For 8 films with (100) faces that contain oxygen, the surface energy and band gap below were calculated with PBEsol in VASP 6.6.1.

| crystal | crystal structure | film | surface energy (J/m²) | band gap (eV) |
|---|---|---|---|---|
| Sc2O3(100) | C2/m | 22.6 Å | 1.0 | 3.74 |
| TiGeO4(100) | I-4m2 | 7.4 Å | 0.8 | 3.07 |
| ZnSiO3(100) | C2/m | 11.8 Å | 1.7 | 1.51 |
| Ba2CuO3(100) | Immm | 7.6 Å | 1.0 | 0.00 |
| TiO2(100) | Pbcn | 9.1 Å | 1.3 | 2.42 |
| BaTa2O6(100) | Pbam | 9.1 Å | 0.8 | 2.74 |
| CuSnO2(100) | I4mm | 7.7 Å | 0.6 | 0.00 |
| LaCuSO(100) | P4/nmm | 5.9 Å | 0.9 | 0.89 |

The band gap does not follow the surface energy in any clear way here.